Results for crystals that contain titanium: mean nearest-neighbour distance and density

Below are 6 crystals that contain titanium with their mean nearest-neighbour distance and density. The values come from calculations with SOGGA11, run in VASP.

| crystal | structure | mean nearest-neighbour distance (Å) | density (g/cm³) |
|---|---|---|---|
| Sr2TiO4 | I4/mmm | 2.155 | 4.8 |
| TiWSiC | R3m | 2.265 | 8.3 |
| CaTiO3 | I4/mcm | 2.064 | 3.9 |
| Ti3MoN4 | P-6m2 | 2.131 | 6.3 |
| Ti3SbO2 | P-3m1 | 2.286 | 6.2 |
| Ti2N | I4_1/amd | 2.055 | 4.7 |

Most pairs of crystals follow one pattern. The one with the larger mean nearest-neighbour distance also has the higher density. An exception is Sr2TiO4. It has a larger mean nearest-neighbour distance than Ti3MoN4 (2.155 Å and 2.131 Å), yet a lower density (4.8 g/cm³ and 6.3 g/cm³). At 2.286 Å, the mean nearest-neighbour distance of Ti3SbO2 is the largest here. The mean nearest-neighbour distance of Ti2N, 2.055 Å, is the smallest.